# Band gap and lattice parameter a of crystals of space group I-4m2 that contain selenium

The table lists the band gap and lattice parameter a of 6 crystals of space group I-4m2 that contain selenium, all calculated with optB86b-vdW in VASP.

| crystal | band gap (eV) | a (Å) |
|---|---|---|
| GeSb2Te2Se2 | 0.00 | 5.88 |
| GeBi2Te2Se2 | 0.00 | 6.00 |
| Hg5Se3S2 | 0.00 | 4.32 |
| Cd5Se3S2 | 0.60 | 4.28 |
| Zn5Se3S2 | 1.41 | 3.95 |
| MgScSe2I | 1.74 | 4.28 |

- The band gap and the lattice parameter a broadly run against each other: crystals whose band gap is larger mostly have a smaller lattice parameter a.
- The tendency fails for MgScSe2I relative to Zn5Se3S2: the band gap is larger for MgScSe2I (1.74 eV, as against 1.41 eV), whereas the lattice parameter a is larger (4.28 Å, as against 3.95 Å).
- Down the group the band gap falls at each step: Zn5Se3S2 1.41 eV, Cd5Se3S2 0.60 eV, Hg5Se3S2 0.00 eV.